Crystals that contain molybdenum: volume per atom and density

The volume per atom and density were calculated for 13 crystals that contain molybdenum. The method is SCAN. The program is VASP 6.6.1.

```
crystal                    volume per atom (Å³)  density (g/cm³)
Ru2W3Mo (Amm2)                           15.001            15.67
TaMo (CsCl type)                         16.379            14.04
Ni3Mo (Pmmn)                             11.410             9.90
NbNi6Mo (Pmm2)                           11.663             9.63
MoAs (WC type)                           15.841             8.96
HfMoSi2 (Pmm2)                           15.786             8.69
Cr4MoAs4C (P3m1)                         12.838             7.96
BaMoO3 (cubic perovskite)                13.216             7.07
BaWMoPbO8 (I-4)                          15.623             6.66
HfMoO5 (Pm)                              12.725             6.61
MoO2 (rutile)                            11.410             6.21
TiMoSi2 (Pmmm)                           14.215             5.84
Ti2Al6Mo (C222)                          15.998             4.08
```

The largest value of the density is 15.67 g/cm³, for Ru2W3Mo. The smallest is 4.08 g/cm³, for Ti2Al6Mo. Knowing the density does not help to predict the volume per atom in this set. Density equals mean atomic mass over volume per atom. If the mass is in u and the volume in Å³, the ratio times 1.6605 gives g/cm³.